For 13 crystals that contain nickel, the table gives the formation energy and maximum atomic spin moment as calculated with PBEsol using GPAW 26.7.0. No calculation is needed for the mean atomic mass, which the formula fixes.

| crystal | formation energy (eV/atom) | max. spin moment of an atom (μB) | mean atomic mass (u) |
|---|---|---|---|
| Fe2CoNi2Pt3 (Fmm2) | -0.073 | 2.8 | 109 |
| FeCoNi3Pd3 (P-4m2) | 0.015 | 2.9 | 76 |
| MnCoNiPd (Pmmm) | 0.025 | 3.0 | 70 |
| Nb2Co2NiPtSi4 (C222) | -0.585 | 0.2 | 67 |
| Fe3NiAs2 (Pmn2_1) | -0.144 | 1.8 | 63 |
| Co5Ni3SiGe3 (P3m1) | -0.289 | 0.4 | 60 |
| Fe4Ni (I4/m) | 0.040 | 2.5 | 56 |
| TiFeCoNi (Pmm2) | -0.199 | 2.5 | 55 |
| Al6Co2Ni2CuPt (Pmm2) | -0.605 | 0.5 | 55 |
| NaNiAgF4 (I4mm) | -1.655 | 1.7 | 38 |
| SrNi2O6 (P-31m) | -1.064 | 0.3 | 33 |
| TiNi2O4 (spinel) | -1.666 | 1.5 | 33 |
| MgNi2O4 (I4_1/a) | -1.347 | 0.7 | 29 |

Where the formation energy is higher, the maximum atomic spin moment is usually larger as well. Nb2Co2NiPtSi4 has a higher formation energy than TiNi2O4 (-0.585 eV/atom against -1.666 eV/atom). Its maximum atomic spin moment, at 0.2 μB, is nevertheless smaller than the 1.5 μB of TiNi2O4. The tendency also fails for Co5Ni3SiGe3 compared with NaNiAgF4. Although Co5Ni3SiGe3 has a higher formation energy, -0.289 eV/atom against -1.655 eV/atom, its maximum atomic spin moment is smaller: 0.4 μB against 1.7 μB. The largest maximum atomic spin moment is found for MnCoNiPd and the smallest for Nb2Co2NiPtSi4, with 3.0 μB and 0.2 μB. For the 5 crystals that contain iron, the mean maximum atomic spin moment comes to 2.5 μB. For the others it comes to 1.0 μB.

The calculations do not establish that each of these crystals can be made, and some exist only on paper.